## Crystals that contain tellurium: volume per atom and minimum optical phonon frequency

Listed here are 12 crystals that contain tellurium with their volume per atom and minimum optical phonon frequency. All values were calculated with LDA in CP2K.

```
crystal,structure,volume per atom (Å³),min. optical phonon at Γ (cm⁻¹)
Zn4Te3Se,P4mm,24.90,26.9
ZnSnTe2,P-4m2,34.26,26.8
Ge2TeSe,P4/mmm,23.32,-110.2
Hg3TeSe2,P3m1,30.02,18.3
In2GeTe3S,R3m,26.36,34.5
GaSbTe2Se,R3m,26.74,34.6
CdPb2Te2S,P-3m1,27.58,50.3
SnPb3Te3Se,P4/mmm,30.42,-38.8
ZrTe,NiAs type,23.00,131.3
GaInGe2Te5,R3m,27.03,27.5
InTe,C2/m,30.09,48.1
Bi2Sb4Te3Se6,C2/m,27.91,42.9
```

- Of all entries, ZrTe has the highest minimum optical phonon frequency (131.3 cm⁻¹) and Ge2TeSe the lowest (-110.2 cm⁻¹).
- No clear connection between volume per atom and minimum optical phonon frequency appears in these data.
- Ge2TeSe and ZrTe have nearly the same volume per atom (23.32 Å³ and 23.00 Å³) but clearly different values of minimum optical phonon frequency (-110.2 cm⁻¹ and 131.3 cm⁻¹).
- The 6 crystals that contain selenium have a mean minimum optical phonon frequency of -4.4 cm⁻¹, while the others average 53.1 cm⁻¹.

A negative value in the frequency columns marks an imaginary frequency. Such a value shows that the structure, in this form, is not stable. Not all of these crystals need to be makeable, and calculations of this kind do not settle the question. Some exist only on paper.